Crystals of space group P-6m2 that contain tin: bulk modulus and elastic constant C11

The following table presents calculated values of the bulk modulus and elastic constant C11 for 11 crystals of space group P-6m2 that contain tin. The calculations were performed in UPET 0.3.1 with PET-OMat-S. Whether each of these crystals can actually be prepared is not determined by calculations of this type, and several exist only on paper.

```
crystal	bulk modulus (GPa)	C11 (GPa)
ZrCo6Ge5Sn	162	267
Ni7Sn4	137	226
Co7Sn4	130	212
Cr3Fe3Sn2	119	183
Fe2GeSn	98	183
Mn2CoCuSn2	95	139
InCu9Sn2	86	87
InCu2Sn	72	91
AgAuSn2	62	73
LaCeAl2Sn2	56	109
InCuSn2	55	70
```

In most cases, a higher elastic constant C11 is accompanied by a higher bulk modulus. Compared with InCu9Sn2, LaCeAl2Sn2 has the higher elastic constant C11 (109 GPa against 87 GPa) and nevertheless the lower bulk modulus (56 GPa against 86 GPa), contrary to the tendency. Separating the 3 crystals that contain indium from the remainder gives mean values of the elastic constant C11 of 83 GPa and 174 GPa, respectively.